**Computed net spin moment per atom and band gap on the k-point mesh for a set of crystals of four elements**

Calculations with r2SCAN in VASP provided the net spin moment per atom and band gap on the k-point mesh of 8 crystals of four elements, which are presented in the following table. Structural relaxation was carried out beforehand with a different method, PBE+U. A gap below 0.1 eV counts as zero. The mean atomic mass given in the table is not a calculated quantity. It follows directly from the chemical formula.

```
crystal	structure	mean atomic mass (u)	net moment per atom (μB)	gap on the k-point mesh (eV)
Na4Cr3FeO8	C2	27.0	0.1	1.4
Li2HfFeF8	I-4	33.3	0.3	1.1
Nb2FeCo2O8	C2/c	37.5	0.8	0.0
Rb2V2FeO7	P-42_1m	36.7	0.3	0.5
Mn3FeNi3O8	C2/m	35.0	0.1	0.0
TaFePb2O6	Fm-3m	74.7	0.0	2.0
MnCrGaO4	Imma	34.4	1.1	0.0
HfMn4Pb5O15	Cmm2	67.0	0.5	0.0
```

Crystals that contain manganese, 3 in number, show a mean band gap on the k-point mesh of 0.0 eV, while the others show 1.0 eV. An inverse relation between net spin moment per atom and band gap on the k-point mesh is apparent. Crystals whose net spin moment per atom is larger generally have a smaller band gap on the k-point mesh, though not in every case. An exception is Li2HfFeF8. Its net spin moment per atom (0.3 μB) is larger than that of Mn3FeNi3O8 (0.1 μB), yet its band gap on the k-point mesh, 1.1 eV, is larger than the 0.0 eV of Mn3FeNi3O8.